Summary of change in volume per atom, substitution energy and distance to the site's neighbours across lead-doped crystals

This table holds change in volume per atom, substitution energy and distance to the site's neighbours of 14 lead-doped crystals, each computed with MACE-MPA-0 using MACE 0.3.16.

\begin{tabular}{lrrrrr}
\hline
crystal & crystal structure & defect & change in volume (\%) & substitution energy (eV) & mean distance to neighbours (Å) \\
\hline
La2Sb & I4/mmm & Pb-doped, cell of 30 atoms & 0.657 & 1.268 & 3.432 \\
InTe & I4/mcm & Pb-doped, cell of 32 atoms & 0.127 & 0.553 & 3.090 \\
Ti & P6/mmm & Pb-doped, cell of 36 atoms & 0.713 & 0.045 & 3.027 \\
Ag & fcc & Pb-doped, cell of 27 atoms & 2.027 & 0.350 & 3.013 \\
AlGa3Sb2As2 & P-4m2 & Pb-doped, cell of 32 atoms & 1.873 & 0.985 & 2.893 \\
BaSrTi2O6 & P4mm & Pb-doped, cell of 40 atoms & 0.951 & 4.148 & 2.851 \\
Sc2CdS4 & I-4 & Pb-doped, cell of 35 atoms & 2.407 & 3.737 & 2.760 \\
AlGaInAs3 & Pm & Pb-doped, cell of 24 atoms & 3.258 & 1.487 & 2.749 \\
Al3GaAs2P2 & Pm & Pb-doped, cell of 32 atoms & 2.062 & 1.710 & 2.693 \\
TaNbMo2P4 & Amm2 & Pb-doped, cell of 24 atoms & 3.887 & 3.961 & 2.672 \\
Fe6Ge2B & P-62m & Pb-doped, cell of 27 atoms & 4.620 & 2.433 & 2.644 \\
Al2GaCo3 & P4/mmm & Pb-doped, cell of 24 atoms & 3.589 & 2.945 & 2.590 \\
YSc2InN4 & I-4m2 & Pb-doped, cell of 32 atoms & 2.334 & 6.396 & 2.439 \\
ZrHfTi2N4 & Cmmm & Pb-doped, cell of 32 atoms & 2.292 & 7.717 & 2.298 \\
\hline
\end{tabular}

The change in volume per atom ranges from 0.127 % for Pb-doped InTe to 4.620 % for Pb-doped Fe6Ge2B. In most cases a larger distance to the site's neighbours comes with a smaller change in volume per atom. Pb-doped TaNbMo2P4 and Pb-doped ZrHfTi2N4 run against this: Pb-doped TaNbMo2P4 has the larger distance to the site's neighbours (2.672 Å against 2.298 Å), yet its change in volume per atom is larger, 3.887 % against 2.292 %. A similar distance to the site's neighbours does not ensure a similar change in volume per atom: Pb-doped Al3GaAs2P2 and Pb-doped TaNbMo2P4 have 2.693 Å and 2.672 Å, yet 2.062 % and 3.887 %. All defects are taken as neutral. Energies refer to exchange of atoms with the pure elements.